Computed formation energy and effective hole mass for crystals that contain arsenic

The formation energy and effective hole mass of 11 crystals that contain arsenic were computed at the PBE level with VASP. The table below gives the results.

| crystal | formation energy (eV/atom) | hole mass (mₑ) |
|---|---|---|
| Y3ZnTlAs4 (P-43m) | -0.77 | 0.78 |
| TiTl2As2S6 (P-3) | -0.54 | 0.51 |
| Al5GaAsP5 (Pmm2) | -0.57 | 0.33 |
| Al2B2AsP3 (Amm2) | -0.20 | 0.29 |
| CaBe2AsP (C2/m) | -0.67 | 0.24 |
| Al3Ga3As4P2 (P-4m2) | -0.44 | 0.18 |
| Ga4AsP3 (Cm) | -0.39 | 0.18 |
| Al5Sb4As (I-4) | -0.22 | 0.17 |
| Al3B3Bi2SbAs3 (Cm) | 0.13 | 0.10 |
| AlGaIn2As2P2 (P1) | -0.32 | 0.10 |
| Al2InSbAs2 (Imm2) | -0.29 | 0.09 |

The highest formation energy in the table belonged to Al3B3Bi2SbAs3 (0.13 eV/atom), the lowest to Y3ZnTlAs4 (-0.77 eV/atom). Where the effective hole mass was larger, the formation energy was usually lower. Against this, Al2B2AsP3 had a larger effective hole mass than AlGaIn2As2P2 (0.29 mₑ and 0.10 mₑ), while its formation energy was higher (-0.20 eV/atom and -0.32 eV/atom).